**Calculated volumes per atom for crystals of space group P6/mmm**

Calculations with PBE in the unnamed code gave the volumes per atom listed here. The table holds 15 crystals of space group P6/mmm. The mean atomic mass does not depend on the method. It follows from the formula.

```
crystal   mean atomic mass (u)  volume per atom (Å³)
SrFeO4                   34.58                  11.3
GaH                      35.37                  11.8
TaF3                     59.49                  11.8
TaSi2                    79.04                  14.9
BeAl                     18.00                  15.0
Ta2AlN2                  83.38                  15.5
HfBeP2                   62.36                  16.5
RhRe                    144.56                  17.6
LaNb2N2                  70.55                  19.7
SbTe2O                   98.24                  27.4
BiS                     120.52                  27.6
Hf4Te                   168.31                  33.8
Bi4Te                   192.70                  35.9
CuSn4                   107.68                  36.0
Mg3TeSe2                 59.74                  42.4
```

The largest volume per atom in the table belongs to Mg3TeSe2. The smallest belongs to SrFeO4. As a rule, a larger volume per atom comes with a higher mean atomic mass. The rule is not strict. Mg3TeSe2 and RhRe are one exception. The volume per atom of Mg3TeSe2 is larger (42.4 Å³ against 17.6 Å³). But its mean atomic mass is lower (59.74 u against 144.56 u). For the 4 crystals that contain tellurium, the mean volume per atom comes to 34.9 Å³. For all other crystals, it comes to 18.0 Å³.